For 9 crystals of space group Cm, the estimated Vickers hardness and density were calculated with SevenNet-l3i5+D3(BJ) in SevenNet 0.13.0. The values are collected in the following table.

| crystal | estimated Vickers hardness (GPa) | density (g/cm³) |
|---|---|---|
| Al4SbAs3 | 4.01 | 3.8 |
| AlIn4As4P | 3.83 | 5.1 |
| Al2GaInSbAs3 | 3.70 | 4.7 |
| AlGa2InSbAs3 | 3.61 | 5.0 |
| GaIn5As6 | 3.35 | 5.5 |
| GaIn5SbAs5 | 3.00 | 5.5 |
| GaIn5Sb3As3 | 2.45 | 5.6 |
| Al2GaIn3Sb6 | 2.13 | 5.2 |
| GaIn5Sb6 | 1.86 | 5.6 |

A mean density of 4.8 g/cm³ is found for the 5 crystals that contain aluminium, compared with 5.5 g/cm³ for the rest. The estimated Vickers hardness and the density tend to move in opposite directions: where the estimated Vickers hardness is higher, the density is mostly lower. The trend does not hold for GaIn5As6 and Al2GaIn3Sb6. Although the estimated Vickers hardness of GaIn5As6 is higher, at 3.35 GPa compared with 2.13 GPa, its density is higher: 5.5 g/cm³ against 5.2 g/cm³.